Results for point defects in crystals that contain molybdenum: change in volume per atom and density of states near the Fermi level

Listed below are 13 point defects in crystals that contain molybdenum together with their change in volume per atom and density of states near the Fermi level. These values were obtained from r2SCAN calculations in the unnamed code.

| crystal | crystal structure | defect | change in volume (%) | DOS within 0.4 eV of the Fermi level (states/eV per atom) |
|---|---|---|---|---|
| Ta5W4Mo | P4/mmm | Mn-doped, cell of 40 atoms | −1.0 | 0.67 |
| Mo3B | Cmcm | C-doped, cell of 24 atoms | −0.6 | 0.60 |
| Mo3Sn | Pm-3n | In-doped, cell of 32 atoms | −0.1 | 0.55 |
| W3Mo2N5 | Cm | 11.1% Ta | 0.3 | 0.49 |
| MoP | WC type | Lu-doped, cell of 36 atoms | 1.9 | 0.40 |
| BaMo6S8 | R-3 | 16.7% Bi | 12.2 | 0.35 |
| Zr2Mo2SiC3 | P6_3mc | 16.7% Al | 0.5 | 0.34 |
| Ta3Mo3N4 | P4mm | 12.5% O | 0.1 | 0.31 |
| Al3Ru4Mo | I4/mmm | Cu-doped, cell of 32 atoms | −0.1 | 0.30 |
| NbW2Mo2C5 | P3m1 | Fe-doped, cell of 40 atoms | −1.0 | 0.27 |
| Re3MoO12 | P4/mmm | Cl-doped, cell of 32 atoms | −0.8 | 0.24 |
| MoP2 | Cmc2_1 | Ru-doped, cell of 36 atoms | −0.4 | 0.17 |
| WMoSi2Ge2 | Cmmm | Sb-doped, cell of 36 atoms | 1.5 | 0.16 |

The density of states near the Fermi level and the change in volume per atom of these crystals do not appear to be related in any clear way.